The following table gathers 11 crystals of two elements, together with their mean nearest-neighbour distance, density and bulk modulus as calculated at the vdW-DF2 level in SIESTA. The mean atomic mass is included for comparison. It follows from the formula rather than from any calculation.

| crystal | structure | mean nearest-neighbour distance (Å) | density (g/cm³) | mean atomic mass (u) | bulk modulus (GPa) |
|---|---|---|---|---|---|
| KCl | rock salt | 3.16 | 1.96 | 37 | 22.9 |
| NaCl | rock salt | 2.85 | 2.10 | 29 | 29.6 |
| Li3Zn | Fm-3m | 2.74 | 2.25 | 22 | 24.4 |
| RbCl | rock salt | 3.31 | 2.77 | 60 | 23.1 |
| Li3Cd | Fm-3m | 2.86 | 3.07 | 33 | 25.7 |
| CaTe | zinc blende | 3.08 | 3.09 | 84 | 29.0 |
| Li3Ag | Fm-3m | 2.79 | 3.18 | 32 | 31.7 |
| CsCl | rock salt | 3.47 | 3.35 | 84 | 22.7 |
| AlN | rock salt | 2.08 | 3.81 | 20 | 209.5 |
| ScN | rock salt | 2.30 | 4.03 | 29 | 176.5 |
| Li3Au | Fm-3m | 2.74 | 5.70 | 54 | 37.0 |

As for the bulk modulus, the two ends of the range are marked by AlN with 209.5 GPa and by CsCl with 22.7 GPa. As a rule, though not without exceptions, the crystals whose bulk modulus is higher are those whose mean nearest-neighbour distance is smaller. Not every pair follows the trend. Compare NaCl and Li3Zn: the bulk modulus is 29.6 GPa for NaCl and 24.4 GPa for Li3Zn, while the mean nearest-neighbour distance is 2.85 Å and 2.74 Å, so here the mean nearest-neighbour distance is larger for the crystal whose bulk modulus is higher.